# Indium-doped crystals that contain oxygen: distance to the site's neighbours, change in volume per atom and substitution energy

Below are the distance to the site's neighbours, change in volume per atom and substitution energy of 16 indium-doped crystals that contain oxygen, all computed with PBEsol using VASP 6.6.1.

| crystal | crystal structure | defect | mean distance to neighbours (Å) | change in volume (%) | substitution energy (eV) |
|---|---|---|---|---|---|
| TiNiO3 | R-3 | In-doped, cell of 40 atoms | 2.17 | 1.208 | -1.243 |
| MgZnCd2O4 | P3m1 | In-doped, cell of 32 atoms | 2.08 | 0.277 | -0.955 |
| CoRh2O4 | spinel | In-doped, cell of 28 atoms | 2.09 | 3.244 | -0.629 |
| Mg2ZnCdO4 | Amm2 | In-doped, cell of 32 atoms | 2.11 | 2.397 | 0.401 |
| Cr2CdO4 | spinel | In-doped, cell of 28 atoms | 2.12 | 0.487 | 0.464 |
| Sc2CdO4 | R3m | In-doped, cell of 28 atoms | 2.16 | 0.998 | 0.601 |
| MgZn5O6 | Cm | In-doped, cell of 36 atoms | 2.09 | 2.365 | 0.784 |
| ZrNbO4 | P-4m2 | In-doped, −2.4% biaxial strain in the (001) plane, cell of 24 atoms | 2.29 | 2.487 | 0.924 |
| YZnGaO4 | R3m | In-doped, cell of 28 atoms | 2.14 | 2.836 | 0.953 |
| K2Sn2O3 | I2_13 | In-doped, cell of 28 atoms | 2.13 | -0.301 | 0.994 |
| MgZn2O3 | R3 | In-doped, cell of 24 atoms | 2.11 | 3.539 | 1.033 |
| MgZnO2 | Cm | In-doped, cell of 36 atoms | 2.11 | 2.434 | 1.044 |
| GeO2 | P4_2/mnm | In-doped, cell of 24 atoms | 2.08 | 5.230 | 2.923 |
| Ba2ZrNbO6 | P4/mmm | In-doped, cell of 40 atoms | 2.98 | -0.401 | 3.761 |
| Mg5ZnO6 | C2/m | In-doped, cell of 24 atoms | 2.24 | 5.613 | 5.135 |
| BaSrZrHfO6 | P4/mmm | In-doped, cell of 40 atoms | 2.12 | 0.513 | 7.633 |

The 3 crystals that contain zirconium have a mean distance to the site's neighbours of 2.46 Å, the others one of 2.13 Å. There is no clear link between substitution energy and distance to the site's neighbours here.

Defect energies are for neutral defects, with atoms exchanged with the pure elements.